## Data set: band gap, effective hole mass and mean nearest-neighbour distance of crystals that contain potassium

This data set contains 15 crystals that contain potassium. For each, GPAW 26.7.0 with SCAN provides the calculated band gap, effective hole mass and mean nearest-neighbour distance.

| crystal | band gap (eV) | hole mass (mₑ) | mean nearest-neighbour distance (Å) |
|---|---|---|---|
| KNO3 (R3m) | 3.551 | 3.4 | 1.55 |
| KPO3 (R3m) | 3.682 | 2.9 | 1.73 |
| KCl (rock salt) | 5.879 | 1.7 | 3.12 |
| K3SF (Pm-3m) | 3.143 | 1.1 | 2.70 |
| KI (rock salt) | 4.586 | 1.1 | 3.53 |
| K3SeF (Pm-3m) | 2.992 | 0.9 | 2.74 |
| KSr2AsBr2 (P-6m2) | 0.903 | 0.9 | 3.19 |
| KI (CsCl type) | 4.041 | 0.8 | 3.69 |
| KGaS2 (I-42d) | 3.090 | 0.8 | 2.50 |
| K3TeF (Pm-3m) | 3.140 | 0.8 | 2.83 |
| KZnP (P-6m2) | 1.178 | 0.3 | 2.71 |
| KPbCl3 (cubic perovskite) | 2.257 | 0.2 | 3.04 |
| KZnAs (P-6m2) | 0.615 | 0.2 | 2.79 |
| KPbBr3 (cubic perovskite) | 1.843 | 0.2 | 3.19 |
| KZnSb (P-6m2) | 0.541 | 0.1 | 2.96 |

The data show a tendency for the effective hole mass to follow the band gap, so crystals with a larger band gap mostly show a larger effective hole mass. Compare KI (rock salt) with KNO3: KI (rock salt) has a larger band gap (4.586 eV against 3.551 eV), and still its effective hole mass is smaller (1.1 mₑ against 3.4 mₑ).

For the 3 crystals that contain zinc, the effective hole mass averages 0.2 mₑ, compared with 1.2 mₑ for the rest. The series KZnP 0.3 mₑ, KZnAs 0.2 mₑ, KZnSb 0.1 mₑ replaces one element by the next one down its group, and the effective hole mass drops at every step. KNO3 has the largest effective hole mass in the table, at 3.4 mₑ, and KZnSb has the smallest, at 0.1 mₑ.